## Worked example: volume per atom and elastic constant C11 of crystals that contain thallium

This table gives calculated values of volume per atom and elastic constant C11 for 9 crystals that contain thallium. The calculations were done with r2SCAN in the unnamed code.

| crystal | structure | volume per atom (Å³) | C11 (GPa) |
|---|---|---|---|
| Zr2TlC | P6_3/mmc | 18.548 | 262 |
| YTlO3 | R32 | 14.594 | 228 |
| Sc3Tl | Cu3Au type | 23.137 | 90 |
| LiIn2TlC2 | P-6m2 | 18.348 | 69 |
| Y3ZnTlP4 | P-43m | 30.193 | 63 |
| Li3TlTe3 | Pm-3m | 30.876 | 56 |
| Na3TlTe3 | Pm-3m | 35.058 | 50 |
| TlCl | rock salt | 33.326 | 48 |
| Tl2ICl | P4/mmm | 39.381 | 27 |

The highest elastic constant C11 in this table is that of Zr2TlC, 262 GPa, while the lowest is that of Tl2ICl, 27 GPa. Broadly speaking, where the volume per atom is larger, the elastic constant C11 is lower. Compared with YTlO3, Zr2TlC has the larger volume per atom (18.548 Å³ against 14.594 Å³), yet its elastic constant C11 of 262 GPa is higher than the 228 GPa of YTlO3. The volume per atom of Zr2TlC is 18.548 Å³, very close to the 18.348 Å³ of LiIn2TlC2. Their elastic constant C11, on the other hand, is quite different, at 262 GPa and 69 GPa.